Table of band gaps for crystals that contain bromine

For 15 crystals that contain bromine, the table gives the band gaps as calculated with G0W0@PBEsol in VASP. Structural relaxation was carried out beforehand with PBEsol. Mean atomic masses are obtained from the formulas alone and are not results of the calculations.

```
crystal               band gap (eV)  mean atomic mass (u)
Li2BrCl (P3m1)                7.719                  32.3
CsBrF6 (R-3)                  7.084                  40.9
LiBr (rock salt)              7.230                  43.4
Na4Br3Cl (Pm-3m)              6.934                  45.9
NaBr (rock salt)              6.655                  51.4
KBr (P6_3/mmc)                6.968                  59.5
KBr (zinc blende)             7.246                  59.5
KBr (rock salt)               7.095                  59.5
Ga4As2BrCl (Pm)               1.313                  68.0
NaAgBr2 (P4/mmm)              2.262                  72.7
CsGeBr3 (R3m)                 1.075                  89.1
CsRbSnBr6 (F-43m)             3.073                  90.7
BaIBr (half-Heusler)          6.013                 114.7
Cs3I2Br (P4/mmm)              5.891                 122.1
PbBr2 (fluorite)              3.617                 122.3
```

Crystals with a higher mean atomic mass tend to have a smaller band gap. One exception is BaIBr, whose mean atomic mass (114.7 u) is higher than that of Ga4As2BrCl (68.0 u) while its band gap (6.013 eV) is larger than that of Ga4As2BrCl (1.313 eV). Going down the group in LiBr 7.230 eV, NaBr 6.655 eV, KBr (rock salt) 7.095 eV, with only one element replaced, the band gap shows no consistent direction.